# Calculated volume per atom and elastic constant C13, crystals of three elements

For 11 crystals of three elements, the volume per atom and elastic constant C13 were calculated with PBEsol in the unnamed plane-wave code and collected in the table below.

| crystal | structure | volume per atom (Å³) | C13 (GPa) |
|---|---|---|---|
| ScGaN2 | P4/mmm | 10.43 | 132.66 |
| HfGeSe4 | I4_1/a | 22.27 | 50.78 |
| Nb2CuRu | P4/mmm | 15.14 | 189.04 |
| Pb2SeS | P3m1 | 33.21 | 10.41 |
| TiAlIr | I4mm | 14.68 | 152.26 |
| HfMoN2 | P312 | 10.69 | 176.82 |
| WPbS4 | I4_1/a | 24.51 | 32.07 |
| Pt6SiGe2 | P-6 | 14.96 | 196.49 |
| Si2GeSn | P31m | 23.89 | 28.98 |
| LiTaF3 | P6_3/mmc | 17.11 | 25.39 |
| Ti3Ru2Mo | P4/mmm | 14.52 | 135.90 |

- Where the elastic constant C13 was higher, the volume per atom was mostly smaller.
- Nb2CuRu and ScGaN2 did not fit this. The elastic constant C13 of Nb2CuRu was higher (189.04 GPa against 132.66 GPa), but its volume per atom, 15.14 Å³, was larger than the 10.43 Å³ of ScGaN2.
- Of all entries, Pb2SeS had the largest volume per atom, at 33.21 Å³, and ScGaN2 the smallest, at 10.43 Å³.